We ran PBEsol calculations in VASP for 15 crystals of space group R-3m that contain fluorine. The table shows the resulting formation energy and band gap. The mean atomic mass is not a calculated result. It follows from the formula.

```
crystal,formation energy (eV/atom),band gap (eV),mean atomic mass (u)
Li4AsF,-1.27,1.35,20.28
BaSrF4,-3.93,6.69,50.16
BaCaF4,-3.86,6.37,42.23
Zr2HfWF12,-2.94,0.00,48.30
Na4TiSiF12,-3.08,5.00,21.99
Tl4AsF,-0.42,0.00,151.91
Na4VSiF12,-2.92,0.00,22.16
Ga2SbF,-0.63,0.00,70.05
LiScF4,-3.53,6.00,21.31
LaY2H6F3,-1.69,1.70,31.65
Fe2NF,-0.59,0.00,36.17
BaMgF4,-3.50,5.26,39.60
BaSnF4,-3.03,3.62,55.34
Y2CF,-1.61,0.00,52.21
CaSnF4,-3.07,3.34,39.13
```

In the series BaMgF4 5.26 eV, BaCaF4 6.37 eV, BaSrF4 6.69 eV, one element is replaced by the next one down its group. Each time, the band gap increases. Compare the formation energy and band gap columns. Mostly, where the formation energy is higher, the band gap is smaller. Take Li4AsF and Zr2HfWF12. The formation energy of Li4AsF is higher (−1.27 eV/atom vs. −2.94 eV/atom), but its band gap is larger (1.35 eV vs. 0.00 eV). This goes against the trend. Of the crystals listed, 4 contain barium. Their band gap averages 5.49 eV, against 1.58 eV for the others. With PBEsol, calculated band gaps usually fall below measured ones.